The table below lists the lattice parameter a, band gap and density of 8 crystals with the zinc-blende structure, calculated with rev-vdW-DF2 in Quantum ESPRESSO. The mean atomic mass is not a result of the calculations. It follows directly from the formula.

| crystal | mean atomic mass (u) | a (Å) | band gap (eV) | density (g/cm³) |
|---|---|---|---|---|
| HgF | 109.8 | 5.61 | 0.0 | 8.270 |
| NiSe | 68.8 | 5.30 | 0.0 | 6.147 |
| CdSe | 95.7 | 6.15 | 0.4 | 5.454 |
| BeSe | 44.0 | 5.16 | 2.7 | 4.244 |
| YCl | 62.2 | 6.17 | 0.0 | 3.511 |
| SiC | 20.0 | 4.38 | 1.4 | 3.172 |
| GeS | 52.3 | 6.06 | 0.0 | 3.131 |
| BeS | 20.5 | 4.86 | 3.1 | 2.370 |

As a rule, though not without exceptions, a larger lattice parameter a goes together with a smaller band gap in this table. Compare CdSe with NiSe. The lattice parameter a is 6.15 Å for CdSe and 5.30 Å for NiSe, so it is larger for CdSe, yet the band gap of CdSe, 0.4 eV, is larger than the 0.0 eV of NiSe.